## Calculated values of net spin moment per atom and density of states near the Fermi level for films with (111) faces

Using WC in FLEUR, we calculated the net spin moment per atom and density of states near the Fermi level of 13 films with (111) faces, which the table below summarizes. The calculations start from structures previously relaxed with PBE.

```
crystal         crystal structure                     film  net moment per atom (μB)  DOS within 0.2 eV of the Fermi level (states/eV per atom)
Fe3Ge(111)             Cu3Au type                   10.5 Å                      1.67                                                      0.622
Ni(111)                       fcc                    8.1 Å                      0.68                                                      1.817
Fe2Ag(111)                      –   7 Å, Fe at the surface                      2.10                                                      1.687
FeSi2(111)               fluorite                   15.6 Å                      0.00                                                      0.864
Fe(111)                       bcc                   10.6 Å                      2.32                                                      1.184
Ni3Pt(111)             Cu3Au type                    8.4 Å                      0.63                                                      1.734
FeNi3(111)             Cu3Au type                    6.1 Å                      1.27                                                      0.942
CoRh(111)                       –   9 Å, Co at the surface                      1.24                                                      1.696
Co2Ag(111)                      –   7 Å, Co at the surface                      1.26                                                      2.046
Fe3Pd(111)             Cu3Au type                    4.3 Å                      2.26                                                      1.407
Co2WSi3(111)                    –   12 Å, W at the surface                      0.00                                                      0.540
Ti4Ta2Ni3(111)                  –  10 Å, Ta at the surface                      0.20                                                      1.815
Ni2Au3(111)                     –  12 Å, Ni at the surface                      0.27                                                      1.535
```

FeNi3(111) and Co2Ag(111) have nearly the same net spin moment per atom (1.27 μB and 1.26 μB) but clearly different values of the density of states near the Fermi level (0.942 states/eV per atom and 2.046 states/eV per atom). Ordering the crystals by net spin moment per atom does not produce a recognizable trend in the density of states near the Fermi level.